Table of volume per atom and density of states near the Fermi level, crystals of space group C2/m

The table holds calculated volume per atom and density of states near the Fermi level of 10 crystals of space group C2/m. Method: PBE. Program: Quantum ESPRESSO. Unlike the other values, the mean atomic mass is fixed by the formula.

```
crystal     volume per atom (Å³)  DOS within 0.2 eV of the Fermi level (states/eV per atom)  mean atomic mass (u)
BaCu2As2                  21.037                                                       0.45                 82.85
Ti2Nb5                    17.869                                                       1.57                 80.04
Ni3Au2Sn2                 17.479                                                       0.67                115.35
Ta2H                      12.868                                                       0.53                120.97
Zr4HfN5                   12.056                                                       0.34                 61.34
Hf3NbN4                   11.518                                                       0.33                 85.55
GeSiC2                    11.357                                                       0.16                 31.18
Co3NiCu2                  11.226                                                       1.32                 60.43
Zr2HfTi2N5                11.130                                                       0.40                 52.67
MnCrB8                     7.374                                                       0.17                 19.34
```

The volume per atom is largest for BaCu2As2 (21.037 Å³) and smallest for MnCrB8 (7.374 Å³). Crystals with a larger volume per atom mostly have a higher mean atomic mass as well. BaCu2As2 and Ta2H break the trend. The volume per atom is larger for BaCu2As2 (21.037 Å³) than for Ta2H (12.868 Å³). The mean atomic mass is lower for BaCu2As2 (82.85 u) than for Ta2H (120.97 u).